# Calculated mean nearest-neighbour distance, minimum optical phonon frequency and maximum zone-centre phonon frequency without LO shift for crystals that contain lead

Calculations with SevenNet-0 in SevenNet 0.13.0 were carried out for 10 crystals that contain lead, and the resulting mean nearest-neighbour distance, minimum optical phonon frequency and maximum zone-centre phonon frequency without LO shift are collected in the table. The mean atomic mass in the table is not a result of the calculations but follows directly from the formula.

| crystal | structure | mean nearest-neighbour distance (Å) | min. optical phonon at Γ (cm⁻¹) | max. phonon at Γ, no LO shift (cm⁻¹) | mean atomic mass (u) |
|---|---|---|---|---|---|
| AuGe2Pb2 | Aea2 | 2.816 | 24.11 | 161 | 151.33 |
| SnPb2SeS2 | Cm | 2.908 | 22.72 | 219 | 112.70 |
| SrRu2PbO6 | P4mm | 2.121 | −93.08 | 493 | 59.30 |
| CaFePb2O4 | Pmmm | 2.203 | −221.69 | 532 | 71.79 |
| SnPbO3 | Amm2 | 2.131 | −53.89 | 608 | 74.78 |
| Sr2SnPbO6 | I4/m | 2.206 | −108.73 | 657 | 59.71 |
| CaTiSnPbO6 | I-4 | 2.105 | −101.77 | 754 | 50.98 |
| CaHf2PbO6 | Pmm2 | 2.103 | −111.55 | 789 | 70.03 |
| Ba3Nb2PbO9 | P6_3/mmc | 2.187 | −112.20 | 809 | 63.27 |
| Sr3Hf2PbO9 | P-3m1 | 2.244 | −141.84 | 812 | 64.74 |

The lowest minimum optical phonon frequency is obtained for CaFePb2O4 (−221.69 cm⁻¹) and the highest minimum optical phonon frequency for AuGe2Pb2 (24.11 cm⁻¹). Where a crystal has a higher maximum zone-centre phonon frequency without LO shift than another, its minimum optical phonon frequency is in most cases lower. An exception is found for CaTiSnPbO6 and CaFePb2O4: CaTiSnPbO6 has the higher maximum zone-centre phonon frequency without LO shift of the two (754 cm⁻¹ against 532 cm⁻¹), yet its minimum optical phonon frequency is higher (−101.77 cm⁻¹ against −221.69 cm⁻¹). The mean minimum optical phonon frequency is −145.00 cm⁻¹ for the 3 crystals that contain calcium and −66.13 cm⁻¹ for all others in the table.

For the phonon frequencies in the table, the convention is followed that imaginary values are given as negative. An imaginary frequency shows that this form of the structure is not stable. It cannot be concluded from such calculations that every one of these crystals can be synthesised. Some are known only as hypothetical structures.